# Table of maximum atomic spin moments for crystals that contain oxygen

Values of maximum atomic spin moments for 13 crystals that contain oxygen are given below. They were computed with VASP using r2SCAN. The calculations use structures previously relaxed with PBE+U. The mean atomic mass is not a calculated result. It follows from the chemical formula.

| crystal | structure | mean atomic mass (u) | max. spin moment of an atom (μB) |
|---|---|---|---|
| Sr5Mn5O14 | P-3m1 | 39.03 | 3.3 |
| FeSiO3 | C2/c | 26.39 | 3.7 |
| Na2V2O5F2 | C2/c | 24.17 | 0.0 |
| NaVCrO4 | Pnma | 27.13 | 2.9 |
| Mn2Pb3O6 | R-3c | 75.22 | 4.4 |
| ZnNi6O8 | P-1 | 36.37 | 0.7 |
| RbNiPO4 | Pna2_1 | 34.16 | 1.7 |
| V2Te2O9 | Fdd2 | 38.54 | 0.0 |
| Mn6MoO12 | R-3 | 32.50 | 3.8 |
| VMnO4 | Imma | 28.31 | 3.6 |
| Sr3CaCo2O6 | Cm | 43.07 | 2.5 |
| FeNi2Cu3O6 | C2/m | 38.32 | 4.0 |
| V2WO6 | P4_2/mnm | 42.41 | 1.8 |

The 4 crystals that contain manganese have a mean maximum atomic spin moment of 3.8 μB. For the others, the mean is 1.9 μB. No clear dependence of mean atomic mass on maximum atomic spin moment is apparent in these data.